For 15 crystals of three elements, volume per atom and elastic constant C12 were calculated with PBE using CP2K 2026.2. The results are tabulated below.

```
crystal          structure  volume per atom (Å³)  C12 (GPa)
YNiBi         half-Heusler                  23.0       40.0
TiCoSb        half-Heusler                  17.2       83.2
HgPbS2                R-3m                  24.3       60.6
In2CdO4             spinel                  14.7      104.9
Ca3PN                Pm-3m                  21.1       21.0
Al2InSb3              P3m1                  32.3       27.8
AlBSb2                 R3m                  24.4       28.9
PbZrO3    cubic perovskite                  14.8       87.6
Rb2PtC2              P-3m1                  27.4       15.9
ScPS4                  I-4                  25.0       11.0
CaZrS3                 R32                  24.2       56.2
Y2TeSe2              I-4m2                  34.4       31.4
Al4AsP3              P-4m2                  21.6       29.1
KLuS2                 R-3m                  25.1       23.9
ScIrSi3               I4mm                  16.4       92.7
```

Of the crystals listed, In2CdO4 has the highest elastic constant C12 (104.9 GPa) and ScPS4 the lowest elastic constant C12 (11.0 GPa). In most cases, the elastic constant C12 decreases as the volume per atom increases. The trend does not hold for Y2TeSe2 and Ca3PN. With 34.4 Å³ against 21.1 Å³, the volume per atom of Y2TeSe2 is larger, while its elastic constant C12, 31.4 GPa against 21.0 GPa, is higher. Averaged over the 3 crystals that contain phosphorus, the elastic constant C12 is 20.4 GPa. For the rest it is 54.4 GPa. Volumes from PBE tend to be slightly larger than measured ones, which makes the densities slightly too low.